Below are elastic constant C11, longitudinal speed of sound, Debye temperature and shear modulus for 9 crystals that contain aluminium. The values come from PET-OMat-S calculations run in UPET.

```
crystal	C11 (GPa)	longitudinal speed of sound (km/s)	elastic Debye temperature (K)	shear modulus (GPa)
AlPbAsSe (P4/mmm)	90	3.8	236.3	28.10
ZnAl4Pd (I422)	130	5.0	266.2	19.04
Al2CuAg2 (R3m)	139	4.5	297.2	34.75
Al10CuW (R-3)	148	5.6	347.3	30.66
AlAs (Pa-3)	113	5.4	364.9	36.93
Al6CoCu2 (P-3m1)	151	6.1	415.8	39.82
Al3AsP2 (P-4m2)	144	7.0	472.2	44.01
AlGaIn2O6 (P-6m2)	268	6.8	535.0	80.10
ScAlFe2O6 (R3)	330	8.3	686.0	90.56
```

8.3 km/s for ScAlFe2O6 is the highest longitudinal speed of sound listed. The lowest is 3.8 km/s, for AlPbAsSe. Longitudinal speed of sound and Debye temperature tend to rise together. A higher longitudinal speed of sound usually comes with a higher Debye temperature. ZnAl4Pd and Al2CuAg2 go against this. ZnAl4Pd has the higher longitudinal speed of sound (5.0 km/s against 4.5 km/s), yet its Debye temperature is lower: 266.2 K against 297.2 K.

These results say nothing about whether each crystal can be made. A few exist only on paper.